Crystals that contain niobium: formation energy and mean nearest-neighbour distance

For 8 crystals that contain niobium I calculated the formation energy and mean nearest-neighbour distance with LAK, using VASP 6.6.1. The results are in the table below.

```
crystal                   formation energy (eV/atom)  mean nearest-neighbour distance (Å)
Nb3Al (Pm-3n)                                 -0.256                               2.7031
NbAl3 (I4/mmm)                                -0.505                               2.7276
Ta3NbC4 (Pm-3m)                               -0.662                               2.2489
Ti4Nb2C3N3 (Pm)                               -1.162                               2.1593
KNbO3 (cubic perovskite)                      -2.764                               2.1953
NbAlO4 (P-4m2)                                -2.840                               1.9189
Li2TaNbO6 (R3)                                -2.861                               1.9608
ScNbSi2O8 (I-4m2)                             -3.215                               1.7010
```

Formation energy ranges from -3.215 eV/atom for ScNbSi2O8 up to -0.256 eV/atom for Nb3Al. On the whole, formation energy rises with mean nearest-neighbour distance in this table, with some exceptions.

One exception is NbAl3: its mean nearest-neighbour distance is larger than that of Nb3Al (2.7276 Å against 2.7031 Å), yet its formation energy is lower (-0.505 eV/atom against -0.256 eV/atom). I would not tell Ti4Nb2C3N3 and KNbO3 apart by mean nearest-neighbour distance (2.1593 Å and 2.1953 Å), but their formation energy values, -1.162 eV/atom and -2.764 eV/atom, differ clearly. Averaged over the 4 crystals that contain oxygen, the formation energy is -2.920 eV/atom, against -0.646 eV/atom for the rest.